**Calculated values of mean nearest-neighbour distance and effective electron mass for crystals of four elements**

The mean nearest-neighbour distance and effective electron mass shown in the table for 11 crystals of four elements are not measured but computed, using LDA+U as implemented in SIESTA. The mean atomic mass requires no calculation of the crystal at all, since it follows from the formula.

```
crystal            mean atomic mass (u)  mean nearest-neighbour distance (Å)  electron mass (mₑ)
HfTiPb2O6 (I4/m)                  73.68                                 2.10               0.275
ZrGeSn2O8 (Cmm2)                  44.11                                 1.97               0.287
TiSn2Pb3O9 (Pm)                   70.06                                 2.08               0.366
Ca2TiPbO6 (I4/m)                  43.12                                 2.05               0.412
HfTiGe2O6 (Amm2)                  46.76                                 1.91               0.521
Sr2TiSnO6 (I4/m)                  43.78                                 2.08               0.539
HfTiSn2O8 (P-1)                   49.31                                 2.00               0.662
Li8SiSnO8 (Amm2)                  18.35                                 1.83               0.669
Li8TiSnO8 (Amm2)                  19.45                                 1.89               0.760
Zr2TiSnO8 (I-4m2)                 39.75                                 1.91               0.796
Ca3Ti2SnO9 (Cmmm)                 31.91                                 2.05               1.181
```

- The two ends of the table in mean nearest-neighbour distance are HfTiPb2O6, with 2.10 Å, and Li8SiSnO8, with 1.83 Å, the former having the largest mean nearest-neighbour distance and the latter the smallest mean nearest-neighbour distance.
- On the whole, the mean nearest-neighbour distance and the mean atomic mass rise together: where the mean nearest-neighbour distance is larger, the mean atomic mass is mostly higher too, with some exceptions.
- A counterexample is provided by Ca3Ti2SnO9, whose mean nearest-neighbour distance of 2.05 Å is larger than the 1.91 Å of HfTiGe2O6, while its mean atomic mass (31.91 u) is nevertheless lower than the 46.76 u of HfTiGe2O6.
- The same reversal appears when Sr2TiSnO6 is compared with HfTiSn2O8. The mean nearest-neighbour distance of Sr2TiSnO6, 2.08 Å, is larger than that of HfTiSn2O8, 2.00 Å, whereas the mean atomic mass of Sr2TiSnO6 is lower, at 43.78 u against 49.31 u.